The table below covers 8 crystals of two elements. Its columns give the volume per atom and density. None of these values was measured. They come from r2SCAN calculations in GPAW 26.7.0. No calculation is behind the mean atomic mass. You can read it off the formula.

```
crystal	structure	volume per atom (Å³)	density (g/cm³)	mean atomic mass (u)
TaAs2	C2/m	18.09	10.12	110.3
MnSb	NiAs type	21.53	6.81	88.3
Mg2Cu	P6_222	17.83	3.48	37.4
LaGa2	P6/mmm	24.01	6.42	92.8
Mn3Sn	Fm-3m	16.25	7.24	70.9
Si5C3	Pm	12.76	2.87	22.1
Ge2C	P3m1	15.16	5.74	52.4
AlAg	P4/mmm	16.50	6.79	67.4
```

Compare the volume per atom with the mean atomic mass. On the whole, a larger volume per atom comes with a higher mean atomic mass. Mg2Cu and Mn3Sn break the pattern. Mg2Cu has the larger volume per atom, at 17.83 Å³ against 16.25 Å³. Its mean atomic mass, 37.4 u, is lower than the 70.9 u of Mn3Sn. Compare TaAs2 with Mg2Cu. The volume per atom is almost equal (18.09 Å³ and 17.83 Å³). The mean atomic mass is not: 110.3 u for TaAs2, 37.4 u for Mg2Cu.